Volume per atom, Young's modulus, density and bulk modulus across crystals of space group Pm

This memo reports volume per atom, Young's modulus, density and bulk modulus for 10 crystals of space group Pm. All values come from SevenNet-0 calculations in SevenNet.

| crystal | volume per atom (Å³) | Young's modulus (GPa) | density (g/cm³) | bulk modulus (GPa) |
|---|---|---|---|---|
| Ni3Pd2Pt2IrSi4 | 13.4 | 78 | 11.224 | 192.63 |
| Co2Pt2Si3Ge | 13.9 | 118 | 9.941 | 161.82 |
| Co10NiPd5 | 12.5 | 113 | 9.833 | 167.93 |
| NiCu4AgSn2 | 14.9 | 65 | 9.152 | 117.74 |
| Ni6Pd2SiGe7 | 14.2 | 78 | 8.064 | 135.96 |
| Ti3Co2NiSiGe2 | 13.6 | 143 | 6.699 | 165.13 |
| GdY3Ga4O12 | 11.5 | 187 | 6.480 | 170.33 |
| Ge3Sn2Pb3 | 34.7 | 22 | 6.449 | 37.15 |
| ZnCd2CuO4 | 14.3 | 54 | 6.070 | 99.42 |
| AlGaIn2As2P2 | 24.7 | 66 | 4.519 | 59.25 |

Ge3Sn2Pb3 has the largest volume per atom in the table, at 34.7 Å³, and GdY3Ga4O12 the smallest, at 11.5 Å³. Crystals with a higher bulk modulus mostly have a smaller volume per atom. The trend fails for Ni3Pd2Pt2IrSi4 against Co10NiPd5: Ni3Pd2Pt2IrSi4 leads in bulk modulus (192.63 GPa against 167.93 GPa), but its volume per atom is larger (13.4 Å³ against 12.5 Å³).